# Formation energy, electron–phonon coupling constant and mean nearest-neighbour distance of crystals that contain silicon

Below are 9 crystals that contain silicon with their formation energy, electron–phonon coupling constant and mean nearest-neighbour distance. Each value was calculated in the unnamed plane-wave code with r2SCAN.

```
crystal	formation energy (eV/atom)	electron–phonon coupling λ	mean nearest-neighbour distance (Å)
W2Si3Ge (P4mm)	-0.1842	0.09	2.59
TaSiSb (P4/nmm)	-0.3160	0.16	2.70
Ni2Si (P-62m)	-0.5270	0.21	2.32
NiSi2 (fluorite)	-0.3515	0.27	2.33
TiMoSi4 (C2/m)	-0.4128	0.30	2.61
TiTaSi (P-62m)	-0.6611	0.37	2.57
TiVSi (P4/nmm)	-0.4076	0.43	2.47
TaNbSi (P3m1)	-0.0448	0.44	2.54
BaAlSi (P-6m2)	-0.4703	0.76	2.86
```

The electron–phonon coupling constant is largest for BaAlSi and smallest for W2Si3Ge. The values are 0.76 and 0.09. In this table, the formation energy says little about the electron–phonon coupling constant.